**Mean nearest-neighbour distance and density across crystals that contain sulfur**

We calculate the mean nearest-neighbour distance and density of 10 crystals that contain sulfur with PET-OMat-S+D3(BJ), using UPET 0.3.1, and collect the results below.

```
crystal   structure  mean nearest-neighbour distance (Å)  density (g/cm³)
KNaH2S2          Pm                                1.835             1.82
BeSO4           I-4                                1.505             2.50
SiS2         rutile                                2.233             3.01
CuInS2         P3m1                                2.336             4.81
GaInSeS        P3m1                                2.512             4.84
HfSn2S6       P-3m1                                2.566             5.04
Lu2SeS2       P-3m1                                2.547             5.47
PtSnSe3S         Pm                                2.506             7.41
Bi4Se5S          Pm                                2.864             7.51
WSeS         P6_3mc                                2.452             8.72
```

At 2.864 Å, the mean nearest-neighbour distance of Bi4Se5S is the largest in the set. BeSO4 has the smallest, 1.505 Å. A higher density usually goes with a larger mean nearest-neighbour distance in this set. The trend fails for WSeS against HfSn2S6: WSeS leads in density (8.72 g/cm³ against 5.04 g/cm³), but its mean nearest-neighbour distance is smaller (2.452 Å against 2.566 Å). These calculations do not establish that every crystal here can be made. Some exist only on paper.